### Calculated volume per atom and density for crystals that contain oxygen

The table lists the volume per atom and density of 10 crystals that contain oxygen, calculated with SevenNet-l3i5 in SevenNet. The mean atomic mass was obtained from the formula and is not an output of the runs.

| crystal | structure | volume per atom (Å³) | density (g/cm³) | mean atomic mass (u) |
|---|---|---|---|---|
| CaAlPbBiO6 | F-43m | 12.9 | 7.5 | 58 |
| ZrTi2Pb3O9 | Pmm2 | 14.5 | 7.3 | 64 |
| In3Ag5O4 | Pm | 19.3 | 6.8 | 79 |
| Sr2TaGaO6 | P4/mcc | 12.8 | 6.8 | 52 |
| BaTi2SnO6 | Fm-3m | 12.7 | 5.8 | 45 |
| ZrGeO4 | I4_1/a | 10.8 | 5.8 | 38 |
| CuCrO2 | C2/m | 11.5 | 5.3 | 37 |
| Sr2ZrTiO6 | P4/mcc | 13.4 | 5.1 | 41 |
| SrTiO3 | P4mm | 12.4 | 4.9 | 37 |
| GeO2 | P3_121 | 14.4 | 4.0 | 35 |

The density and the mean atomic mass tend to rise together: a higher density usually comes with a higher mean atomic mass. The tendency does not hold for CaAlPbBiO6 and In3Ag5O4. Although CaAlPbBiO6 has a higher density (7.5 g/cm³ against 6.8 g/cm³), its mean atomic mass of 58 u is lower than the 79 u of In3Ag5O4. Although its atoms are heavier, In3Ag5O4 is the less dense of the two. Its atoms take up more room, 19.3 Å³ per atom against 12.9 Å³ for CaAlPbBiO6. The density is highest for CaAlPbBiO6, at 7.5 g/cm³, and lowest for GeO2, at 4.0 g/cm³.